Data set on crystals that contain gallium: density of states near the Fermi level and Fermi velocity

The table below lists the density of states near the Fermi level and Fermi velocity of 9 crystals that contain gallium, as calculated with LAK in VASP 6.6.1. The geometries were taken from an earlier relaxation with PBE. The column of mean atomic mass is given for reference and follows from the formula alone.

| crystal | structure | DOS within 0.2 eV of the Fermi level (states/eV per atom) | mean Fermi velocity (×10⁵ m/s) | mean atomic mass (u) |
|---|---|---|---|---|
| GaNiCuPd | F-43m | 0.52 | 5.71 | 75 |
| MnGaNiAg | P4mm | 0.51 | 4.44 | 73 |
| GaTlBi2 | P4/mmm | 0.46 | 7.38 | 173 |
| GaNi2Ru | Heusler | 0.67 | 4.22 | 72 |
| Ga2SbAs | P-4m2 | 0.36 | 11.18 | 84 |
| GaInSbN | Pmm2 | 0.28 | 7.83 | 80 |
| Ti2AlGa | Pmmm | 0.68 | 3.86 | 48 |
| GaPd3 | Cu3Au type | 0.79 | 3.53 | 97 |
| GaFe3 | Cu3Au type | 0.46 | 4.24 | 59 |

Of the crystals listed, GaPd3 has the highest density of states near the Fermi level, 0.79 states/eV per atom, and GaInSbN has the lowest density of states near the Fermi level, 0.28 states/eV per atom. In general, the density of states near the Fermi level is lower where the Fermi velocity is higher. A counterexample is GaNiCuPd, whose Fermi velocity (5.71 ×10⁵ m/s) is higher than that of GaFe3 (4.24 ×10⁵ m/s) but whose density of states near the Fermi level (0.52 states/eV per atom) is higher than the value for GaFe3 (0.46 states/eV per atom). The Fermi velocity hardly distinguishes GaNi2Ru from GaFe3, at 4.22 ×10⁵ m/s and 4.24 ×10⁵ m/s, whereas their densities of states near the Fermi level differ markedly, 0.67 states/eV per atom against 0.46 states/eV per atom.